### Calculated minimum direct gap and electron affinity for films with (100) faces

We start from 9 films with (100) faces. For each of them the table gives the minimum direct gap and electron affinity, calculated at the WC level with SIESTA. The structures used here were not relaxed with the same method: they had been relaxed with PBEsol beforehand.

```
crystal	crystal structure	film	minimum direct gap (eV)	electron affinity (eV)
Hg5SeS4(100)	I-4m2	8.4 Å	0.929	4.6
BiSbSe3(100)	Pnma	11.6 Å	1.040	4.3
AgAuS(100)	Cmcm	8.9 Å	1.129	4.3
GaIn4Sb5(100)	Imm2	9.1 Å	0.740	3.7
Ga3Sb2As(100)	Imm2	4.2 Å	1.488	3.7
Mg3Br4F2(100)	I4/mmm	15.4 Å	3.628	3.6
HfTiO4(100)	C2/m	5.1 Å	2.876	3.1
Al2O3(100)	C2/m	17.2 Å	4.449	2.7
Y2O3(100)	–	11 Å, O at the surface	3.710	1.4
```

The minimum direct gap ranges from 0.740 eV for GaIn4Sb5(100) to 4.449 eV for Al2O3(100). In most cases, the crystal with the larger minimum direct gap has the smaller electron affinity. Compare BiSbSe3(100) with GaIn4Sb5(100). Although BiSbSe3(100) has the larger minimum direct gap of the two (1.040 eV against 0.740 eV), its electron affinity of 4.3 eV is larger than the 3.7 eV of GaIn4Sb5(100).